## Point defects in crystals that contain oxygen: maximum atomic spin moment and maximum gap near the Fermi level

This table covers 7 point defects in crystals that contain oxygen. The columns give maximum atomic spin moment and maximum gap near the Fermi level, calculated with SCAN in VASP. These calculations start from structures relaxed with another method, PBE.

```
crystal    crystal structure                             defect  max. spin moment of an atom (μB)  max. gap near the Fermi level (eV)
Zr3HfO8                I-42m          Y-doped, cell of 24 atoms                               0.1                                4.54
SiGeO4                  P2_1         Ga-doped, cell of 24 atoms                               0.2                                4.18
Ba2ZrTiO6              Fm-3m       Ba vacancy, cell of 29 atoms                               0.1                                2.58
Y2TaNbO8                  C2  Nb interstitial, cell of 25 atoms                               0.4                                2.32
NaCrO2                  C2/m         Cd-doped, cell of 32 atoms                               2.9                                1.91
Ta3SbO10                  Pm                              10% N                               0.7                                1.50
WO3                   P4/nmm        W vacancy, cell of 31 atoms                               1.3                                0.66
```

Y-doped Zr3HfO8 has the largest maximum gap near the Fermi level in the table, 4.54 eV. The smallest maximum gap near the Fermi level belongs to the W vacancy in WO3, with 0.66 eV. Sorted by maximum gap near the Fermi level, the crystals show a mostly falling maximum atomic spin moment. A crystal with a larger maximum gap near the Fermi level usually has a smaller maximum atomic spin moment. Ga-doped SiGeO4 and the Ba vacancy in Ba2ZrTiO6 break the trend. The maximum gap near the Fermi level is larger for Ga-doped SiGeO4 (4.18 eV) than for the Ba vacancy in Ba2ZrTiO6 (2.58 eV). The maximum atomic spin moment is larger for Ga-doped SiGeO4 (0.2 μB) than for the Ba vacancy in Ba2ZrTiO6 (0.1 μB).